# Crystals of two elements: calculated volume per atom and elastic constant C11

The volume per atom and elastic constant C11 shown here for 13 crystals of two elements were not measured but calculated, with WC as implemented in SIESTA.

```
crystal	volume per atom (Å³)	C11 (GPa)
ZrN (rock salt)	11.93	584.15
AlGa2 (fluorite)	19.61	63.22
Pt3Ru (Cu3Au type)	14.68	414.69
ZrO2 (P4_2/nmc)	11.15	391.53
Si3Sn (P-4m2)	23.62	145.34
ZnS (P4_2/mnm)	20.73	69.51
NbN (rock salt)	10.64	685.36
MnZn3 (Cu3Au type)	13.07	179.67
CsBr (CsCl type)	37.62	34.31
SiC (P6_3mc)	10.51	494.49
AuPd (CsCl type)	15.93	194.80
SrS2 (I4/mcm)	23.32	88.47
LaS (rock salt)	24.83	223.50
```

A tendency was apparent for the elastic constant C11 to be lower in crystals whose volume per atom was larger. A comparison of LaS and AlGa2 gave a contrary result: LaS had a larger volume per atom (24.83 Å³, against 19.61 Å³ for AlGa2), but its elastic constant C11 was higher (223.50 GPa, against 63.22 GPa). The largest volume per atom in the table was found for CsBr (37.62 Å³), the smallest for SiC (10.51 Å³).